### Formation energy, lattice parameter a and density of crystals of space group P31m that contain sulfur

For 9 crystals of space group P31m that contain sulfur, the formation energy, lattice parameter a and density were calculated with SevenNet-0 using SevenNet, and the results are collected in the table below.

| crystal | formation energy (eV/atom) | a (Å) | density (g/cm³) |
|---|---|---|---|
| Na2SO | -1.01 | 7.1661 | 2.13 |
| ZnCd5S6 | -0.66 | 7.1792 | 4.51 |
| Cd6Te3SeS2 | -0.53 | 7.7504 | 5.23 |
| Pb6Te3SeS2 | -0.40 | 9.2248 | 6.04 |
| Zn5CdS6 | -0.77 | 6.7642 | 4.14 |
| Mg3ZnCd2Se3S3 | -1.01 | 7.1929 | 3.80 |
| Hg6Te3SeS2 | -0.15 | 7.8105 | 7.33 |
| Zn6Te3SeS2 | -0.58 | 7.1925 | 5.01 |
| Mg3Zn2CdSe3S3 | -1.03 | 7.0991 | 3.69 |

- The largest lattice parameter a here is that of Pb6Te3SeS2, 9.2248 Å, and the smallest is found for Zn5CdS6, 6.7642 Å.
- There is a general tendency for the lattice parameter a to rise with the density: a higher density mostly goes with a larger lattice parameter a.
- Compare ZnCd5S6 with Mg3ZnCd2Se3S3: ZnCd5S6 has the higher density (4.51 g/cm³ against 3.80 g/cm³) but the smaller lattice parameter a (7.1792 Å against 7.1929 Å).
- The same is true of Zn5CdS6 and Na2SO. With a density of 4.14 g/cm³, Zn5CdS6 sits above Na2SO at 2.13 g/cm³, yet the lattice parameter a of Zn5CdS6 (6.7642 Å) is smaller than that of Na2SO (7.1661 Å).
- The series Zn6Te3SeS2 7.1925 Å, Cd6Te3SeS2 7.7504 Å, Hg6Te3SeS2 7.8105 Å differs in one element only, taken successively down its group. Along it, the lattice parameter a rises each time.
- For the 4 crystals that contain tellurium, the mean lattice parameter a comes to 7.9946 Å. For all other crystals it is 7.0803 Å.